**Degree of spin polarisation near the Fermi level, density of states near the Fermi level and net spin moment per atom for a set of crystals that contain titanium**

Here are calculated values for 7 crystals that contain titanium, covering degree of spin polarisation near the Fermi level, density of states near the Fermi level and net spin moment per atom, obtained with BLYP using SIESTA. Before these calculations, all structures had been relaxed with PBE. The mean atomic mass is included for reference and follows from the formula, not from any calculation.

\begin{tabular}{lrrrr}
\hline
crystal & degree of spin polarisation (\%) & DOS within 0.2 eV of the Fermi level (states/eV per atom) & net moment per atom (μB) & mean atomic mass (u) \\
\hline
TiAlSb2 (P-4m2) & 95.1 & 1.0 & 0.245 & 79.59 \\
TiAlAs2 (P-4m2) & 88.9 & 0.9 & 0.239 & 56.17 \\
TiAlCoNi (P4mm) & 2.5 & 0.9 & 0.175 & 48.12 \\
SrHfTi2O6 (R32) & 51.0 & 0.4 & 0.154 & 45.78 \\
TiAl2Ni (I4/mmm) & 18.1 & 1.0 & 0.287 & 40.13 \\
TiAlP2 (P-4m2) & 63.2 & 0.8 & 0.202 & 34.20 \\
TiVO4 (Cmmm) & 99.8 & 0.5 & 0.166 & 27.13 \\
\hline
\end{tabular}

The degree of spin polarisation near the Fermi level spans from 2.5 % for TiAlCoNi up to 99.8 % for TiVO4. In this table the degree of spin polarisation near the Fermi level and the density of states near the Fermi level show no clear relation to each other. For TiAlP2 63.2 %, TiAlAs2 88.9 %, TiAlSb2 95.1 % the degree of spin polarisation near the Fermi level goes up with each step down the group.